Ionisation energy and minimum direct gap for a set of films that contain oxygen

The table below lists the ionisation energy and minimum direct gap of 7 films that contain oxygen, all calculated with PBE0+D3(BJ) in the unnamed plane-wave code. Before these calculations, all structures were relaxed with a different method, PBE.

| crystal | crystal structure | film | ionisation energy (eV) | minimum direct gap (eV) |
|---|---|---|---|---|
| Sr3Ca3Ti6Se4O14(100) | – | 8 Å, Se at the surface | 7.8 | 2.5 |
| In2O3(100) | C2/m | 12.9 Å | 7.9 | 3.1 |
| Sr3Ca3Ti6S4O14(100) | – | 8 Å, S at the surface | 8.2 | 3.2 |
| ZnSnO3(001) | C2/m | 22.9 Å | 9.2 | 3.9 |
| ZnHgO2(11-20) | P3m1 | 3.4 Å | 7.4 | 4.3 |
| SrCaTi2O6(100) | – | 8 Å, O at the surface | 7.5 | 4.7 |
| SiGeO4(010) | P2_1/c | 6.6 Å | 10.2 | 5.4 |

For this set of crystals, the ionisation energy neither rises nor falls in any recognisable way with the minimum direct gap. The minimum direct gap is largest for SiGeO4(010), at 5.4 eV, and smallest for Sr3Ca3Ti6Se4O14(100), at 2.5 eV.